The table below lists the net spin moment per atom and band gap of 7 crystals that contain sulfur, calculated with r2SCAN in the unnamed plane-wave code.

| crystal | structure | net moment per atom (μB) | band gap (eV) |
|---|---|---|---|
| LaNdS2 | P4/mmm | 0.90 | 0.00 |
| V3GeS8 | Immm | 0.25 | 0.00 |
| TiZnCu2Se2S2 | Ama2 | 0.03 | 0.00 |
| CrCuS2 | P-3m1 | 0.75 | 0.52 |
| Al2NiS4 | C2/m | 0.00 | 1.44 |
| MnS | R-3m | 0.00 | 1.71 |
| MnS | I-4m2 | 0.00 | 2.15 |

Where a crystal has a larger net spin moment per atom than another, its band gap is in most cases smaller. An exception is found for CrCuS2 and TiZnCu2Se2S2: CrCuS2 has the larger net spin moment per atom of the two (0.75 μB against 0.03 μB), yet its band gap is larger (0.52 eV against 0.00 eV).